Computed electron affinity and minimum direct gap in films with (110) faces that contain germanium

The table lists the electron affinity and minimum direct gap of 19 films with (110) faces that contain germanium, calculated with HSE06@PBE in GPAW. The calculations start from structures that had already been relaxed with PBEsol.

| crystal | crystal structure | film | electron affinity (eV) | minimum direct gap (eV) |
|---|---|---|---|---|
| GeS2(110) | I-42d | 5.9 Å | 4.3 | 3.1 |
| SiGe2Sn(110) | I-42d | 8.2 Å, H-capped | 3.2 | 1.7 |
| Si3Ge2C3(110) | Fmm2 | 9.5 Å | 4.6 | 0.7 |
| Na2ZnGeO4(110) | C222_1 | 10.9 Å | 2.5 | 4.4 |
| SiGe(110) | zinc blende | 5.9 Å, H-capped | 2.9 | 2.2 |
| GeSe2(110) | I-42d | 8.2 Å | 4.3 | 2.4 |
| SiGe7(110) | C2/m | 13.0 Å, H-capped | 3.6 | 1.1 |
| GeO2(110) | C222_1 | 4.4 Å | 4.3 | 5.5 |
| Si3Ge(110) | Pmn2_1 | 10.4 Å, H-capped | 3.3 | 2.2 |
| CaGeN2(110) | I-42d | 7.7 Å | 2.2 | 3.2 |
| In2Ge2O7(110) | C2/m | 10.5 Å | 5.4 | 3.6 |
| Li2GeO3(110) | Cmc2_1 | 4.8 Å | 2.2 | 5.1 |
| Si3GeC2(110) | C222_1 | 9.1 Å | 4.0 | 1.3 |
| ZrGeTe4(110) | Cmc2_1 | 7.7 Å | 3.9 | 1.2 |
| Zn2GeO4(110) | I-42d | 10.1 Å | 5.8 | 3.5 |
| GeSnSeS(110) | Pmc2_1 | 14.6 Å | 3.7 | 1.6 |
| GeSnTeSe(110) | P4mm | 11.8 Å | 3.6 | 0.9 |
| Ge2N2O(110) | Cmc2_1 | 14.8 Å | 4.1 | 3.5 |
| GeSnO4(110) | I4_1md | 6.9 Å | 6.0 | 3.4 |

The electron affinity does not follow the minimum direct gap in any clear way for these crystals.